**Calculated maximum atomic spin moment, defect formation energy and maximum gap near the Fermi level of point defects in crystals that contain oxygen**

We calculated the maximum atomic spin moment, defect formation energy and maximum gap near the Fermi level of 10 point defects in crystals that contain oxygen with PBEsol, using Quantum ESPRESSO, and list them in the following table.

```json
[
  {"crystal": "La2Ti2SiO9", "crystal structure": "C2/m", "defect": "Ti vacancy (site 1 of 2), cell of 27 atoms", "max. spin moment of an atom (μB)": 0.50, "defect formation energy (eV)": 15.086, "max. gap near the Fermi level (eV)": 2.623},
  {"crystal": "MgGeO3", "crystal structure": "R32", "defect": "Ge vacancy, cell of 39 atoms", "max. spin moment of an atom (μB)": 0.47, "defect formation energy (eV)": 10.819, "max. gap near the Fermi level (eV)": 3.009},
  {"crystal": "K2V2MnO7", "crystal structure": "P-42_1m", "defect": "V vacancy, cell of 23 atoms", "max. spin moment of an atom (μB)": 3.32, "defect formation energy (eV)": 10.057, "max. gap near the Fermi level (eV)": 0.562},
  {"crystal": "MgGa2O4", "crystal structure": "R3m", "defect": "Mg vacancy (4-fold site), cell of 27 atoms", "max. spin moment of an atom (μB)": 0.48, "defect formation energy (eV)": 9.053, "max. gap near the Fermi level (eV)": 1.844},
  {"crystal": "LiAlSn2O6", "crystal structure": "R3", "defect": "Li vacancy, cell of 39 atoms", "max. spin moment of an atom (μB)": 0.15, "defect formation energy (eV)": 5.536, "max. gap near the Fermi level (eV)": 2.282},
  {"crystal": "BaMnO3", "crystal structure": "P6_3mc", "defect": "Mn vacancy, cell of 29 atoms", "max. spin moment of an atom (μB)": 2.13, "defect formation energy (eV)": 4.923, "max. gap near the Fermi level (eV)": 0.464},
  {"crystal": "LaYTa2O8", "crystal structure": "C2", "defect": "Y-on-Ta antisite (site 1 of 2), cell of 24 atoms", "max. spin moment of an atom (μB)": 0.37, "defect formation energy (eV)": 4.031, "max. gap near the Fermi level (eV)": 4.002},
  {"crystal": "YAgO2", "crystal structure": "P6_3/mmc", "defect": "Ag vacancy, cell of 31 atoms", "max. spin moment of an atom (μB)": 0.06, "defect formation energy (eV)": 1.771, "max. gap near the Fermi level (eV)": 2.800},
  {"crystal": "NiP2O6", "crystal structure": "P-31m", "defect": "H interstitial, cell of 28 atoms", "max. spin moment of an atom (μB)": 1.44, "defect formation energy (eV)": 0.699, "max. gap near the Fermi level (eV)": 1.651},
  {"crystal": "ZrTiO4", "crystal structure": "Pmc2_1", "defect": "Ti interstitial, cell of 25 atoms", "max. spin moment of an atom (μB)": 0.63, "defect formation energy (eV)": 0.283, "max. gap near the Fermi level (eV)": 2.883}
]
```

A larger maximum atomic spin moment mostly goes with a smaller maximum gap near the Fermi level, though not in every case. The Ti interstitial in ZrTiO4 runs against this trend: its maximum atomic spin moment is larger than that of the Li vacancy in LiAlSn2O6 (0.63 μB against 0.15 μB), yet its maximum gap near the Fermi level is larger (2.883 eV against 2.282 eV).

The energies listed are for neutral defects. Atoms removed or added are exchanged with the pure elements.